This table collects calculated net spin moments per atom for 10 crystals that contain oxygen. The calculations used vdW-DF-cx and were carried out in SIESTA. The crystal structures were relaxed with PBE before these calculations. The column for mean atomic mass is derived from the formula of each crystal and involves no calculation.

```
crystal	net moment per atom (μB)	mean atomic mass (u)
NiO (rock salt)	0.732	37
LaMnO3 (cubic perovskite)	0.724	48
Ba2TaFeO6 (P4/mmm)	0.427	61
MnNiC2O6 (R-3)	0.300	23
TaRuO4 (P2_1/c)	0.136	58
RuSnPb2O6 (Pmm2)	0.129	73
La2VRuO6 (P4/mmm)	0.106	53
ZnCuSn2O6 (R3)	0.100	46
V2O3 (R-3c)	0.000	30
CaFeSO (Cmc2_1)	0.000	36
```

No consistent trend links the net spin moment per atom to the mean atomic mass across these crystals. Some of these crystals exist only on paper. Calculations of this kind do not tell whether all of them can be made.